This table lists 14 films that contain oxygen with their band gap, electron affinity and ionisation energy. All values were calculated with LAK in VASP. Before these calculations, the crystal structures had been relaxed with r2SCAN.

| crystal | crystal structure | film | band gap (eV) | electron affinity (eV) | ionisation energy (eV) |
|---|---|---|---|---|---|
| MgBi2O6(100) | P4_2/mnm | 9.7 Å | 0.976 | 7.2 | 8.216 |
| SnO2(001) | Pbcn | 13.1 Å | 1.176 | 6.4 | 7.578 |
| Ge2SnO6(001) | C2/c | 5.3 Å | 1.822 | 5.4 | 7.270 |
| SnSiO4(010) | Cmmm | 9.7 Å | 2.128 | 5.1 | 7.266 |
| AlAgO2(010) | Pna2_1 | 3.4 Å | 1.936 | 4.4 | 6.333 |
| TiO2(10-11) | P6_222 | 7.8 Å | 3.933 | 4.4 | 8.289 |
| SiO2(0001) | P3_221 | 9.1 Å | 4.394 | 4.3 | 8.725 |
| Ta2O5(010) | Cmmm | 13.1 Å | 1.584 | 4.3 | 5.903 |
| Nb2O5(110) | C2/m | 7.3 Å | 3.219 | 3.9 | 7.103 |
| ScTaO4(100) | I-4m2 | 3.9 Å | 4.843 | 2.8 | 7.686 |
| AlPO4(110) | C222_1 | 10.2 Å | 5.911 | 2.6 | 8.518 |
| Li2GeO3(100) | Cmc2_1 | 9.7 Å | 4.617 | 1.9 | 6.556 |
| BaO2(001) | I4/mmm | 6.8 Å | 3.094 | 1.6 | 4.685 |
| BaGeO3(001) | P2_12_12_1 | 6.4 Å | 4.192 | 1.3 | 5.505 |

At the top end of the band gap range stands AlPO4(110) with 5.911 eV. The bottom end is MgBi2O6(100) with 0.976 eV. As a tendency, band gap drops as electron affinity grows. Entries with a larger electron affinity generally show a smaller band gap. One exception is SiO2(0001): its electron affinity is larger than that of BaO2(001) (4.3 eV against 1.6 eV), yet its band gap is larger, at 4.394 eV against 3.094 eV. In the comparison of SnSiO4(010) with Ta2O5(010), the tendency breaks down as well. The electron affinity is larger for SnSiO4(010) (5.1 eV) than for Ta2O5(010) (4.3 eV), but the band gap of SnSiO4(010), 2.128 eV, is larger than the 1.584 eV found for Ta2O5(010). Of the entries, 3 contain tin. Their mean band gap is 1.709 eV, while the remaining crystals average 3.518 eV.